## Films with (010) faces: density of states near the Fermi level and surface energy

Consider 9 films with (010) faces. For each of them, density of states near the Fermi level and surface energy were calculated with PBEsol, using GPAW, and the results are collected in the table.

| crystal | crystal structure | film | DOS within 0.2 eV of the Fermi level (states/eV per atom) | surface energy (J/m²) |
|---|---|---|---|---|
| MnCoP(010) | Pnma | 5.1 Å | 0.6 | 2.51 |
| MgIn2(010) | C2/m | 6.5 Å | 0.6 | 0.66 |
| TiNbMo2(010) | Imm2 | 6.6 Å | 1.3 | 2.75 |
| WMo(010) | Cmme | 8.9 Å | 0.8 | 3.44 |
| AgMo(010) | P2_1/m | 6.1 Å | 0.8 | 2.17 |
| W3Mo(010) | P2_1/m | 8.9 Å | 0.7 | 3.45 |
| Al3CoNi2(010) | P2_1/m | 8.0 Å | 0.5 | 1.91 |
| Al3Ni2Pt(010) | Cmmm | 12.3 Å | 0.4 | 1.77 |
| CoNiSiGe(010) | P2_1/m | 8.1 Å | 0.6 | 2.09 |

If the rows are compared pairwise, the one with the higher density of states near the Fermi level usually also has the higher surface energy. MgIn2(010) runs against this trend. Its density of states near the Fermi level is higher than that of Al3CoNi2(010) (0.6 states/eV per atom against 0.5 states/eV per atom), yet its surface energy is lower (0.66 J/m² against 1.91 J/m²). We find a further exception in TiNbMo2(010) and W3Mo(010). Although TiNbMo2(010) has the higher density of states near the Fermi level of the two, 1.3 states/eV per atom compared with 0.7 states/eV per atom, its surface energy (2.75 J/m²) is lower than that of W3Mo(010) (3.45 J/m²). Of all entries, W3Mo(010) shows the highest surface energy (3.45 J/m²), while MgIn2(010) shows the lowest (0.66 J/m²). Among the crystals, 4 contain molybdenum. Their mean surface energy is 2.95 J/m², while that of the others is 1.79 J/m².